# Debye temperature, estimated Vickers hardness and density of crystals that contain indium

Here you will find calculated values of the Debye temperature, estimated Vickers hardness and density for 9 crystals that contain indium. The calculations were done with MACE-MPA-0 in MACE 0.3.16.

```
crystal	elastic Debye temperature (K)	estimated Vickers hardness (GPa)	density (g/cm³)
AlGaIn2Sb4 (R3m)	207.1	3.1	5.130
Ga3InSb3As (Amm2)	218.0	3.3	5.279
In4As3P (R3m)	226.4	3.4	5.136
AlGa2In2As5 (Cm)	256.7	3.9	4.940
AlGa3InAs5 (C2)	271.8	4.2	4.856
InBAsP (Pmn2_1)	295.6	4.2	4.901
Al2Ga3InAs3N3 (P31m)	337.2	5.4	5.210
Ga3InB2P6 (C2)	403.8	6.3	4.070
Al4GaInN6 (Cm)	685.8	14.9	4.482
```

The Debye temperature and the estimated Vickers hardness tend to go together in this table: a higher Debye temperature usually comes with a higher estimated Vickers hardness. For the 6 crystals in the table that contain arsenic, the Debye temperature averages 267.6 K, while the remaining crystals average 432.2 K. The Debye temperature ranges from 207.1 K for AlGaIn2Sb4 to 685.8 K for Al4GaInN6.